The table below lists the mean nearest-neighbour distance and surface energy of 16 films with (100) faces, as calculated with PET-MAD-S 1.6 in UPET.

```
crystal          crystal structure    film  mean nearest-neighbour distance (Å)  surface energy (J/m²)
BaSrBi(100)                 I4/mmm  10.2 Å                                 3.45                  0.389
La2Sb(100)                  I4/mmm   6.9 Å                                 3.28                  0.860
Sn4PbTe4Se(100)               I4mm   4.5 Å                                 2.92                  0.173
SnPb4Se5(100)               I4/mmm   4.4 Å                                 2.81                  0.211
GaSb(100)                    I-4m2   8.3 Å                                 2.79                  0.488
PtMo(100)                     Pmma  11.2 Å                                 2.67                  2.524
Mg2Zn3Te5(100)                Imm2   8.8 Å                                 2.64                  0.352
La2InNi2(100)               P4/mbm   7.5 Å                                 2.62                  1.033
WMo(100)                      Cmmm   6.3 Å                                 2.60                  3.800
NbWSi4(100)                   C2/m  12.0 Å                                 2.56                  2.030
GaPt2Sb(100)                Pmn2_1   7.6 Å                                 2.52                  1.075
Cd3Os4Si3(100)                C2/m  14.0 Å                                 2.51                  1.294
NbPSe(100)                    Immm   3.4 Å                                 2.40                  0.919
Co2NiSi6(100)                 Immm   7.5 Å                                 2.28                  1.749
TaMoN(100)                  P4/nmm   6.1 Å                                 2.10                  3.341
ZrTi4N5(100)                  C2/m   8.8 Å                                 2.02                  2.793
```

- In general, the mean nearest-neighbour distance is smaller where the surface energy is higher.
- Compare PtMo(100) and NbPSe(100): the surface energy is higher for PtMo(100) (2.524 J/m² against 0.919 J/m²), whereas the mean nearest-neighbour distance of PtMo(100) is larger (2.67 Å against 2.40 Å). This does not follow the tendency.
- Separating the 3 crystals that contain molybdenum from the others gives mean surface energies of 3.222 J/m² and 1.028 J/m², respectively.
- The surface energies range from 0.173 J/m² for Sn4PbTe4Se(100) to 3.800 J/m² for WMo(100).